I calculated the density of states near the Fermi level, volume per atom and density of 16 crystals of space group Amm2 with PBE in SIESTA 5.4.2, and the results are in the table below. The mean atomic mass is given by the formula alone, so it is not a calculated result.

| crystal | mean atomic mass (u) | DOS within 0.2 eV of the Fermi level (states/eV per atom) | volume per atom (Å³) | density (g/cm³) |
|---|---|---|---|---|
| TiCoSi4 | 36.52 | 0.58 | 13.22 | 4.6 |
| Ti2TaPd3Si3 | 75.58 | 0.51 | 15.14 | 8.3 |
| LaZrGa2Pb2 | 130.66 | 0.65 | 26.11 | 8.3 |
| TaNbSe5 | 95.53 | 0.62 | 29.17 | 5.4 |
| AlNi | 42.84 | 0.50 | 12.45 | 5.7 |
| BaSrTa2O6 | 68.28 | 0.26 | 13.69 | 8.3 |
| Ti4Cu3Ag | 61.25 | 0.63 | 15.14 | 6.7 |
| Ca2AgSn | 76.68 | 0.48 | 28.13 | 4.5 |
| RbP3C5 | 26.49 | 0.10 | 19.77 | 2.2 |
| Ti3Mo3Si4 | 54.38 | 0.78 | 14.80 | 6.1 |
| Nb2Co3Mo3 | 81.31 | 1.31 | 14.58 | 9.3 |
| TiAl3CoW | 61.93 | 0.67 | 14.60 | 7.0 |
| Ni5AuSn2 | 90.98 | 0.67 | 14.02 | 10.8 |
| Cu5AuSn2 | 94.02 | 0.27 | 15.53 | 10.1 |
| TaWMoP3 | 92.28 | 0.44 | 15.11 | 10.1 |
| BaZrGa2Pb2 | 130.40 | 0.54 | 29.30 | 7.4 |

Comparing the density of states near the Fermi level with the density, there is no clear relation between them for this set of crystals. Taking the 3 crystals that contain cobalt on their own, their density of states near the Fermi level averages 0.85 states/eV per atom, against 0.50 states/eV per atom for the rest. Of all the crystals here, Nb2Co3Mo3 has the highest density of states near the Fermi level (1.31 states/eV per atom), while RbP3C5 has the lowest (0.10 states/eV per atom).